Unnamed-code calculations at the r2SCAN level gave the effective electron mass, elastic constant C13 and elastic constant C33 of 9 crystals that contain scandium shown in the table.

```
crystal,electron mass (mₑ),C13 (GPa),C33 (GPa)
LaSc2S4Cl (P4/mmm),0.71,36,80.06
LaScO3 (P3m1),1.03,78,136.91
ScInO3 (R32),0.37,123,248.97
ScAl2InN4 (P3m1),0.30,116,281.24
ScGa2InO6 (P-3m1),0.32,145,294.35
ScAl3Ga2N6 (P3m1),1.02,107,354.78
Y2Sc5InN8 (P4/mmm),0.28,115,367.56
ScGaCu2O4 (P-3m1),0.50,107,450.35
Sc3GaN4 (R-3m),0.37,97,451.43
```

For most crystals in the table, a larger effective electron mass corresponds to a lower elastic constant C13. The trend is broken by ScInO3 and Y2Sc5InN8. With 0.37 mₑ, ScInO3 has a larger effective electron mass than Y2Sc5InN8 with 0.28 mₑ, but the elastic constant C13 of ScInO3 (123 GPa) is higher than that of Y2Sc5InN8 (115 GPa). For the 4 crystals that contain indium, the mean effective electron mass is 0.32 mₑ. The rest have a mean of 0.73 mₑ.